The data set contains 8 films with (110) faces. For each, the ionisation energy and minimum direct gap were calculated with PBEsol, using GPAW 26.7.0.

```
crystal,crystal structure,film,ionisation energy (eV),minimum direct gap (eV)
Ge(110),diamond,"16.1 Å, H-capped",4.251,0.726
HgTe(110),–,"12 Å, Te at the surface",4.843,0.424
InAs(110),zinc blende,6.5 Å,4.912,0.864
GaAlAs2(110),I-42d,6.0 Å,5.211,0.382
GaCuS2(110),I-42d,9.4 Å,5.423,1.340
RbBr(110),rock salt,9.7 Å,5.518,3.830
ZnO(110),zinc blende,4.8 Å,5.889,1.487
ZnCl2(110),I-42d,7.8 Å,7.653,3.797
```

As a tendency, the minimum direct gap is larger for crystals whose ionisation energy is higher. The tendency does not hold for GaAlAs2(110) and Ge(110). Although the ionisation energy of GaAlAs2(110) is higher (5.211 eV compared with 4.251 eV), its minimum direct gap, 0.382 eV, is smaller than that of Ge(110), 0.726 eV. Although their ionisation energy is almost equal, 5.423 eV for GaCuS2(110) and 5.518 eV for RbBr(110), the minimum direct gap differs markedly: 1.340 eV against 3.830 eV.